The shear modulus and bulk modulus of 15 crystals that contain tellurium were calculated with SevenNet-l3i5, using SevenNet 0.13.0, and are collected in the table.

```
crystal       structure  shear modulus (GPa)  bulk modulus (GPa)
SiTeS        I2_12_12_1                12.09               17.50
Mn2ZnCdTe4          R3m                12.31               37.85
Cd6Te3Se2S           Cm                12.53               38.65
BeHg2Te2Se        I-4m2                15.36               44.55
MoTeBr            F-43m                15.63               44.41
PdPtTe4            C2/m                17.75               45.79
MgTeH2O5           C2/c                21.76               38.50
AlCuTe2            R-3m                22.32               58.96
Bi8Te3SeO8         C2/m                24.50               67.92
Zn2Be2TeSe3        Pmm2                28.61               59.52
Ge2SnTeSe2        P-3m1                29.46               50.93
Al3Te2S           P-3m1                29.81               55.56
Co2WTeO8             P2                52.16              132.18
Ca2SnTeO6          C2/m                54.32              133.93
MoTeO6             P4mm               100.05              144.34
```

Crystals with a higher shear modulus tend to have a higher bulk modulus. Comparing MgTeH2O5 with BeHg2Te2Se gives a counterexample. The shear modulus of MgTeH2O5 (21.76 GPa) exceeds that of BeHg2Te2Se (15.36 GPa), while the bulk modulus of MgTeH2O5 (38.50 GPa) is lower than that of BeHg2Te2Se (44.55 GPa). Likewise, Al3Te2S has a higher shear modulus than Bi8Te3SeO8 (29.81 GPa and 24.50 GPa, respectively), while the bulk modulus of Al3Te2S (55.56 GPa) is lower than that of Bi8Te3SeO8 (67.92 GPa). The bulk modulus of MoTeO6, 144.34 GPa, is the highest bulk modulus in the set. At the other end lies SiTeS, with 17.50 GPa. A mean bulk modulus of 103.37 GPa is found for the 5 crystals that contain oxygen, against 45.37 GPa for the rest.

The calculations say nothing about whether all of these crystals can be made, and some of them exist only on paper.